## Values of band gap and effective electron mass for crystals of space group P4/mmm

With r2SCAN+D3(BJ) in GPAW, the band gap and effective electron mass were calculated for 6 crystals of space group P4/mmm, and the table collects the results. Before these calculations, the structures were relaxed with PBE+D3(BJ).

```
crystal     band gap (eV)  electron mass (mₑ)
Na2CaH2Cl2          3.166               0.631
Cs3HI2              3.359               0.804
K3HI2               3.996               0.777
K2CaH2Cl2           4.004               0.826
Rb2CaH2Cl2          4.200               0.891
Cs2CaH2Cl2          4.258               1.153
```

The band gap and the effective electron mass tend to increase together across the table. A counterexample is K3HI2, whose band gap of 3.996 eV is larger than the 3.359 eV of Cs3HI2, while its effective electron mass, 0.777 mₑ, is smaller than the 0.804 mₑ found for Cs3HI2. Along the series Na2CaH2Cl2 3.166 eV, K2CaH2Cl2 4.004 eV, Rb2CaH2Cl2 4.200 eV, Cs2CaH2Cl2 4.258 eV, in which one element moves down its group, the band gap rises at every step.